**Band gap, effective hole mass, formation energy and mean nearest-neighbour distance of crystals of space group Fddd**

The band gap, effective hole mass, formation energy and mean nearest-neighbour distance given below were computed for 7 crystals of space group Fddd at the PBE level, with VASP 6.6.1 used for all runs.

```
crystal,band gap (eV),hole mass (mₑ),formation energy (eV/atom),mean nearest-neighbour distance (Å)
K2Li2GeSe4,1.3,1.1,-0.99,2.645
LiAuO,0.7,0.4,-0.94,2.011
K2VAgS4,1.3,1.3,-0.96,2.509
K2AgSbS4,1.5,1.6,-0.60,2.652
SrMn2O4,1.8,2.2,-2.05,1.978
Rb2Pd3Se4,0.9,1.8,-0.73,2.765
K2Pd3Te4,0.4,0.7,-0.63,2.900
```

The smallest band gap is obtained for K2Pd3Te4 (0.4 eV) and the largest band gap for SrMn2O4 (1.8 eV). On the whole, band gap increases along with effective hole mass: where the effective hole mass is larger, the band gap is usually larger too. An exception is found for Rb2Pd3Se4 and K2Li2GeSe4: Rb2Pd3Se4 has the larger effective hole mass of the two (1.8 mₑ against 1.1 mₑ), yet its band gap is smaller (0.9 eV against 1.3 eV). It should be kept in mind that PBE usually underestimates band gaps compared with measurement.